# Computed density of states near the Fermi level, Fermi velocity and mean nearest-neighbour distance of crystals of space group P-6m2

We compute the density of states near the Fermi level, Fermi velocity and mean nearest-neighbour distance of 13 crystals of space group P-6m2 with PBEsol, using Quantum ESPRESSO 7.5, and collect the results in the table. We derive the mean atomic mass from the formula, not from the calculations.

| crystal | DOS within 0.2 eV of the Fermi level (states/eV per atom) | mean atomic mass (u) | mean Fermi velocity (×10⁵ m/s) | mean nearest-neighbour distance (Å) |
|---|---|---|---|---|
| NbVCN | 0.527 | 42.5 | 4.58 | 2.0339 |
| Ni2PBr | 0.893 | 57.1 | 2.72 | 2.3658 |
| Al3Ir | 0.400 | 68.3 | 5.95 | 2.6207 |
| CoNi2Ru | 1.352 | 69.3 | 2.54 | 2.4742 |
| Co3Ag | 0.984 | 71.2 | 2.85 | 2.4504 |
| HfNbC2 | 0.491 | 73.9 | 4.56 | 2.2468 |
| Sc3Hf | 1.766 | 78.3 | 2.11 | 3.1207 |
| Ni2SbBr | 0.479 | 79.8 | 4.42 | 2.5671 |
| Cu3Pt | 0.348 | 96.4 | 8.35 | 2.5349 |
| In2CuAg | 0.337 | 100.3 | 9.83 | 2.7759 |
| SrTaSe2 | 0.549 | 106.6 | 3.45 | 2.7113 |
| Zr3Hf | 0.977 | 113.0 | 3.07 | 3.1271 |
| Ag2AuSn | 0.425 | 132.9 | 9.63 | 2.8861 |

- Of all entries, Sc3Hf has the highest density of states near the Fermi level, at 1.766 states/eV per atom, and In2CuAg has the lowest, at 0.337 states/eV per atom.
- A higher Fermi velocity tends to go with a lower density of states near the Fermi level in this set.
- An exception is NbVCN, whose Fermi velocity of 4.58 ×10⁵ m/s is higher than that of Ni2SbBr (4.42 ×10⁵ m/s), while its density of states near the Fermi level, 0.527 states/eV per atom, is higher than that of Ni2SbBr, 0.479 states/eV per atom.
- For the 3 crystals that contain hafnium, the mean density of states near the Fermi level is 1.078 states/eV per atom, while the remaining crystals average 0.629 states/eV per atom.